### Table of degree of spin polarisation near the Fermi level, maximum atomic spin moment and density of states near the Fermi level for crystals that contain silicon

The following table contains the degree of spin polarisation near the Fermi level, maximum atomic spin moment and density of states near the Fermi level of 9 crystals that contain silicon. None of the values are measured. They were obtained from calculations with RPBE in GPAW. All structures had first been relaxed using PBE, and these calculations start from the relaxed geometries.

\begin{tabular}{lrrrr}
\hline
crystal & structure & degree of spin polarisation (\%) & max. spin moment of an atom (μB) & DOS within 0.2 eV of the Fermi level (states/eV per atom) \\
\hline
MnCo2Si & Heusler & 99.93 & 2.92 & 0.312 \\
Fe2Co4SiPb & R-3m & 26.61 & 2.74 & 0.624 \\
CrCo2Si & Heusler & 99.95 & 1.97 & 0.541 \\
LaMnSi2 & Cmcm & 17.90 & 1.93 & 0.381 \\
Co2RuSi & Heusler & 48.56 & 1.46 & 1.022 \\
VCo2Si & Heusler & 74.92 & 1.07 & 0.797 \\
Cr3FeSi4 & R3 & 8.04 & 0.87 & 0.704 \\
Hf2CoNi3Si4 & C222 & 4.18 & 0.60 & 0.535 \\
YRu3SiSn & P-6m2 & 15.71 & 0.24 & 0.919 \\
\hline
\end{tabular}

In this set, MnCo2Si stands at the top in maximum atomic spin moment, with 2.92 μB, and YRu3SiSn at the bottom, with 0.24 μB. Crystals with a larger maximum atomic spin moment tend to have a higher degree of spin polarisation near the Fermi level as well, although the relation is not strict. The comparison of Fe2Co4SiPb with VCo2Si runs against this pattern. Although Fe2Co4SiPb has a larger maximum atomic spin moment (2.74 μB versus 1.07 μB), its degree of spin polarisation near the Fermi level of 26.61 % is lower than that of VCo2Si (74.92 %).